# Maximum shift of a host atom, maximum gap near the Fermi level and maximum atomic spin moment of point defects in crystals that contain gallium

I ran PBEsol calculations in VASP 6.6.1 for 8 point defects in crystals that contain gallium. The table gives the resulting maximum shift of a host atom, maximum gap near the Fermi level and maximum atomic spin moment for each of them.

```
crystal    crystal structure                                                                 defect  max. shift of a host atom (Å)  max. gap near the Fermi level (eV)  max. spin moment of an atom (μB)
ScGaInN3                Imm2  Sc vacancy, −2.4% biaxial strain in the (001) plane, cell of 29 atoms                          0.194                                0.68                              0.47
GaN              zinc blende                                       N interstitial, cell of 33 atoms                          0.649                                1.06                              0.29
GaAlP2                   R3m                    P vacancy (next to 3 Al and 1 Ga), cell of 27 atoms                          0.248                                1.07                              0.18
Ga2CdO4               spinel                                           Cd vacancy, cell of 27 atoms                          0.065                                1.56                              0.38
AlGaB2N4                Amm2                              N vacancy (next to 2 B), cell of 31 atoms                          0.281                                1.95                              0.14
GaPO4                    I-4                                       P interstitial, cell of 31 atoms                          1.736                                2.01                              0.25
MgZnGa4O8              F-43m                                    Zn-on-Ga antisite, cell of 28 atoms                          0.057                                2.25                              0.13
Al7GaN8                   Cm                             Al vacancy (site 2 of 7), cell of 31 atoms                          0.832                                2.72                              0.32
```

In this table, maximum shift of a host atom and maximum gap near the Fermi level are not related in any clear way.